**Results for crystals that contain antimony: elastic constant C13 and density**

This table covers 12 crystals that contain antimony. The elastic constant C13 and density shown for each were computed with MACE-MPA-0, and the runs were done in MACE.

```
crystal	structure	C13 (GPa)	density (g/cm³)
Ba2TaSbO6	P4/mmm	67.96	7.2
InCoNi2Sb	P3m1	58.39	8.7
Bi2SbTe2S	P-3m1	46.49	7.6
AlIn2BSb4	P-4m2	44.80	5.3
GaIn2Sb3	P-3m1	40.87	6.8
KSbO2	R-3m	38.61	4.6
Cd6Sb3As	R-3m	30.86	6.0
NbCdSb2	P3m1	30.62	6.5
Mg4InSb	R-3m	29.32	3.5
Al3Ga4InSb8	P3m1	26.68	4.9
Al3GaIn3Sb7	R3m	25.86	4.9
K2TiSb2S6	P-3	13.85	3.2
```

The density is highest for InCoNi2Sb, with 8.7 g/cm³, and lowest for K2TiSb2S6, with 3.2 g/cm³. If you sort the crystals by density, the elastic constant C13 mostly increases along with it, though a few crystals break the pattern. One exception is NbCdSb2, with a density of 6.5 g/cm³ and an elastic constant C13 of 30.62 GPa, compared with AlIn2BSb4, with a density of 5.3 g/cm³ and an elastic constant C13 of 44.80 GPa. Its density is higher, but its elastic constant C13 is lower.